Shear modulus, bulk modulus and lattice parameter a for crystals of space group P31m that contain silicon

The following values are calculated, not measured: shear modulus, bulk modulus and lattice parameter a for 9 crystals of space group P31m that contain silicon, obtained with PET-OMat-S in UPET.

```
crystal      shear modulus (GPa)  bulk modulus (GPa)   a (Å)
Si5Ge4Sn3                     39                  58  7.1722
Si6Ge5Sn                      48                  68  6.9342
Y3TiCd5Si6                    37                  69  7.5206
Si5Sn                         48                  75  6.9073
Y3Ti5CdSi6                    32                  82  7.2553
Nb5Mn5Si6                     83                 158  7.2666
SiGe5C6                      147                 167  5.5793
Si5PbC6                      153                 183  5.5327
Hf2TaSi9C12                   90                 184  5.5210
```

There is a general tendency for the lattice parameter a to be smaller in crystals whose shear modulus is higher, with some departures. An exception is Nb5Mn5Si6: its shear modulus (83 GPa) is higher than that of Si5Ge4Sn3 (39 GPa), yet its lattice parameter a (7.2666 Å) is larger than that of Si5Ge4Sn3 (7.1722 Å).